Tin-doped crystals that contain phosphorus: change in volume per atom, substitution energy and distance to the site's neighbours

Listed below are change in volume per atom, substitution energy and distance to the site's neighbours of 11 tin-doped crystals that contain phosphorus. Every value was calculated with PBEsol using VASP.

```
crystal      crystal structure                      defect  change in volume (%)  substitution energy (eV)  mean distance to neighbours (Å)
AlGa5PN5                    R3  Sn-doped, cell of 24 atoms                  3.19                     2.704                             2.22
Ga4AsP3                    R3m  Sn-doped, cell of 32 atoms                  2.35                     2.015                             2.55
AlInAsP                   Pmm2  Sn-doped, cell of 32 atoms                  2.10                     1.689                             2.64
Ga5As4P                    R3m  Sn-doped, cell of 30 atoms                  1.67                     1.474                             2.56
AlInSbP                    R3m  Sn-doped, cell of 28 atoms                  1.57                     0.465                             2.69
Al3AsP2                   Imm2  Sn-doped, cell of 30 atoms                  1.10                     1.758                             2.57
Ga4In2AsP5                  Cm  Sn-doped, cell of 24 atoms                  0.75                     0.894                             2.54
In2SbP                   P-4m2  Sn-doped, cell of 32 atoms                  0.09                     0.762                             2.75
Al3In2AsP4                 R3m  Sn-doped, cell of 40 atoms                 -0.09                     1.065                             2.53
InBP2                      R3m  Sn-doped, cell of 28 atoms                 -0.25                     0.521                             2.47
Al3Ga3Sb2P4               Pmm2  Sn-doped, cell of 24 atoms                 -0.27                     0.624                             2.60
```

With 2.704 eV, Sn-doped AlGa5PN5 has the highest substitution energy in the table, while Sn-doped AlInSbP has the lowest, 0.465 eV. A tendency is clear: where the change in volume per atom is larger, the substitution energy is mostly higher too. Compare Sn-doped AlInSbP with Sn-doped Al3In2AsP4: Sn-doped AlInSbP has the larger change in volume per atom, 1.57 % against -0.09 %, and still its substitution energy (0.465 eV) is lower than that of Sn-doped Al3In2AsP4 (1.065 eV). Likewise, Sn-doped Ga5As4P has a larger change in volume per atom than Sn-doped Al3AsP2 (1.67 % vs. 1.10 %), and still the substitution energy of Sn-doped Ga5As4P, 1.474 eV, is lower than that of Sn-doped Al3AsP2, 1.758 eV.

Neutral defects only: the energies assume that atoms are exchanged with the pure elements.